## Computed minimum direct gap, ionisation energy and electron affinity for films with (11-20) faces

For 6 films with (11-20) faces, the table gives the minimum direct gap, ionisation energy and electron affinity as HSE06@PBE calculations in GPAW yield them. A prior relaxation with r2SCAN supplies the crystal structures for these calculations.

```
crystal          crystal structure             film  minimum direct gap (eV)  ionisation energy (eV)  electron affinity (eV)
MgZnO2(11-20)                 P3m1            4.9 Å                     3.94                     7.1                   3.136
KLuS2(11-20)                  R-3m            6.0 Å                     3.05                     5.0                   1.947
Si3Ge(11-20)                   R3m  3.9 Å, H-capped                     2.85                     5.4                   2.591
AlAs(11-20)               wurtzite           18.0 Å                     2.33                     5.7                   3.508
AlInSbP(11-20)                 R3m           10.7 Å                     1.42                     5.3                   3.937
AlGa2As3(11-20)               P3m1            6.0 Å                     1.27                     5.6                   4.612
```

KLuS2(11-20) has the smallest electron affinity of the set and AlGa2As3(11-20) the largest, with 1.947 eV and 4.612 eV. Crystals with a larger minimum direct gap tend to have a smaller electron affinity.

MgZnO2(11-20) and KLuS2(11-20) run against this trend: MgZnO2(11-20) has the larger minimum direct gap (3.94 eV against 3.05 eV), yet its electron affinity is larger, 3.136 eV against 1.947 eV. Averaged over the 3 crystals that contain aluminium, the electron affinity comes to 4.019 eV, compared with 2.558 eV for the rest.